Crystals of space group R3m: mean nearest-neighbour distance, formation energy and density

Calculations with PET-OMat-S in UPET give the mean nearest-neighbour distance, formation energy and density shown here. The set holds 18 crystals of space group R3m. Unlike the other values, the mean atomic mass is not computed. It is read off the formula.

```json
[
  {"crystal": "Rb4MoSeS3", "mean nearest-neighbour distance (Å)": 2.81, "formation energy (eV/atom)": -0.8653, "density (g/cm³)": 3.194, "mean atomic mass (u)": 68.11},
  {"crystal": "ZnCd4Te3S2", "mean nearest-neighbour distance (Å)": 2.66, "formation energy (eV/atom)": -0.5020, "density (g/cm³)": 5.201, "mean atomic mass (u)": 96.19},
  {"crystal": "Zn5Cd2Te6S", "mean nearest-neighbour distance (Å)": 2.65, "formation energy (eV/atom)": -0.4648, "density (g/cm³)": 5.331, "mean atomic mass (u)": 96.38},
  {"crystal": "AlGa3As2P2", "mean nearest-neighbour distance (Å)": 2.41, "formation energy (eV/atom)": -0.4034, "density (g/cm³)": 4.180, "mean atomic mass (u)": 55.99},
  {"crystal": "Al2SbP", "mean nearest-neighbour distance (Å)": 2.47, "formation energy (eV/atom)": -0.3051, "density (g/cm³)": 3.395, "mean atomic mass (u)": 51.67},
  {"crystal": "CdSnTe2", "mean nearest-neighbour distance (Å)": 2.93, "formation energy (eV/atom)": -0.2581, "density (g/cm³)": 4.893, "mean atomic mass (u)": 121.58},
  {"crystal": "AlGa3Sb4", "mean nearest-neighbour distance (Å)": 2.69, "formation energy (eV/atom)": -0.1421, "density (g/cm³)": 4.992, "mean atomic mass (u)": 90.40},
  {"crystal": "Li2Zn", "mean nearest-neighbour distance (Å)": 2.79, "formation energy (eV/atom)": -0.0759, "density (g/cm³)": 2.639, "mean atomic mass (u)": 26.42},
  {"crystal": "Ga3Sb2As4P", "mean nearest-neighbour distance (Å)": 2.53, "formation energy (eV/atom)": -0.0410, "density (g/cm³)": 4.696, "mean atomic mass (u)": 78.34},
  {"crystal": "CuPdSi2Ge2", "mean nearest-neighbour distance (Å)": 2.49, "formation energy (eV/atom)": -0.0063, "density (g/cm³)": 6.125, "mean atomic mass (u)": 61.90},
  {"crystal": "Cu4Ag3Pt", "mean nearest-neighbour distance (Å)": 2.63, "formation energy (eV/atom)": 0.0361, "density (g/cm³)": 10.954, "mean atomic mass (u)": 96.61},
  {"crystal": "B2AsN", "mean nearest-neighbour distance (Å)": 1.73, "formation energy (eV/atom)": 0.1327, "density (g/cm³)": 4.623, "mean atomic mass (u)": 27.64},
  {"crystal": "NbGe2B", "mean nearest-neighbour distance (Å)": 2.39, "formation energy (eV/atom)": 0.1939, "density (g/cm³)": 6.638, "mean atomic mass (u)": 62.24},
  {"crystal": "TaC", "mean nearest-neighbour distance (Å)": 1.93, "formation energy (eV/atom)": 0.2254, "density (g/cm³)": 11.227, "mean atomic mass (u)": 96.48},
  {"crystal": "ScGa3B3", "mean nearest-neighbour distance (Å)": 1.95, "formation energy (eV/atom)": 0.2581, "density (g/cm³)": 4.051, "mean atomic mass (u)": 40.94},
  {"crystal": "Ta2Si3Ge3C2", "mean nearest-neighbour distance (Å)": 2.18, "formation energy (eV/atom)": 0.3218, "density (g/cm³)": 7.041, "mean atomic mass (u)": 68.81},
  {"crystal": "GeC4", "mean nearest-neighbour distance (Å)": 1.64, "formation energy (eV/atom)": 0.7685, "density (g/cm³)": 4.889, "mean atomic mass (u)": 24.13},
  {"crystal": "SiPbC2", "mean nearest-neighbour distance (Å)": 1.99, "formation energy (eV/atom)": 0.8381, "density (g/cm³)": 7.484, "mean atomic mass (u)": 64.83}
]
```

Crystals with a larger mean nearest-neighbour distance mostly have a lower formation energy. The trend is not strict. One exception is CdSnTe2 compared with ZnCd4Te3S2. The mean nearest-neighbour distance of CdSnTe2 is larger (2.93 Å against 2.66 Å). Its formation energy, -0.2581 eV/atom, is still higher than the -0.5020 eV/atom of ZnCd4Te3S2. Look also at Li2Zn and AlGa3As2P2. With 2.79 Å, Li2Zn has the larger mean nearest-neighbour distance of the two, while AlGa3As2P2 has 2.41 Å. In formation energy, though, Li2Zn comes out higher, with -0.0759 eV/atom against -0.4034 eV/atom for AlGa3As2P2.